## Computed distance to the site's neighbours and change in volume per atom for point defects in crystals that contain aluminium

Using UPET, PET-OMat-S calculations were carried out for 14 point defects in crystals that contain aluminium. The table holds their calculated distance to the site's neighbours and change in volume per atom.

```
crystal     crystal structure                      defect  mean distance to neighbours (Å)  change in volume (%)
TiAlCoNi                 P4mm                       25% W                           2.7564                  -1.6
Zn3Al2Se6                  R3   S-doped, cell of 44 atoms                           2.4007                  -0.8
AlGaInN3                   Cm  Ge-doped, cell of 36 atoms                           1.9167                  -1.9
Al3In2As5                 R3m                    6.67% Te                           2.7695                   2.2
Al3Cu                    C2/m  Si-doped, cell of 36 atoms                           2.7862                  -0.3
Al2Cu               CdI2 type                      25% Zn                           2.7536                  -1.7
AlGa2InP4               P-42m  Ge-doped, cell of 32 atoms                           2.3906                   0.1
AlBAs2                  P-4m2                      25% Si                           2.4115                   5.8
ZrAl2                P6_3/mmc  Zn-doped, cell of 36 atoms                           2.6228                  -0.3
Al4CoAg                  R-3m  Zn-doped, cell of 24 atoms                           2.5920                   1.7
TiAlRu2               Heusler  Hf-doped, cell of 32 atoms                           2.6896                   1.1
AlGa5As3P3                 Pm  Si-doped, cell of 24 atoms                           2.3939                  -0.2
AlIn2Sb2As               P3m1                    5.56% Si                           2.6405                  -0.9
Al3InN4                 P-43m   P-doped, cell of 32 atoms                           2.2778                   4.2
```

Across the entries, the change in volume per atom and the distance to the site's neighbours varied without a clear pattern between them. The largest distance to the site's neighbours in the table belonged to Si-doped Al3Cu (2.7862 Å), the smallest to Ge-doped AlGaInN3 (1.9167 Å).